**Table of maximum zone-centre phonon frequency without LO shift and lattice parameter a for crystals of space group F-43m that contain oxygen**

Below are calculated maximum zone-centre phonon frequency without LO shift and lattice parameter a for 13 crystals of space group F-43m that contain oxygen. Method: PET-OMat-S, program: UPET.

\begin{tabular}{lrr}
\hline
crystal & max. phonon at Γ, no LO shift (cm⁻¹) & a (Å) \\
\hline
MgTi4CoO8 & 605.03 & 8.5341 \\
AlGaRu4O8 & 623.65 & 8.5132 \\
NaLiV4O8 & 636.82 & 8.5754 \\
ZnCr4CoO8 & 647.20 & 8.4844 \\
KEuHfMoO6 & 727.72 & 8.1341 \\
BaSrZrVO6 & 773.96 & 8.1554 \\
TaRuGePbO6 & 786.55 & 7.9863 \\
KEuHfCrO6 & 787.17 & 7.9666 \\
KLaTaFeO6 & 833.39 & 7.9178 \\
SrMgZrVO6 & 842.75 & 7.9926 \\
SrZrTiFeO6 & 854.85 & 8.0353 \\
RbClO4 & 1014.27 & 7.8196 \\
SiGeO4 & 1129.24 & 7.7202 \\
\hline
\end{tabular}

Crystals with a larger lattice parameter a mostly have a lower maximum zone-centre phonon frequency without LO shift, though not in every case. This does not hold for SrZrTiFeO6 and KEuHfCrO6, though: the lattice parameter a of SrZrTiFeO6 is larger (8.0353 Å compared with 7.9666 Å), yet its maximum zone-centre phonon frequency without LO shift is higher than that of KEuHfCrO6 (854.85 cm⁻¹ compared with 787.17 cm⁻¹). SiGeO4 has the highest maximum zone-centre phonon frequency without LO shift in the table at 1129.24 cm⁻¹, and MgTi4CoO8 the lowest at 605.03 cm⁻¹.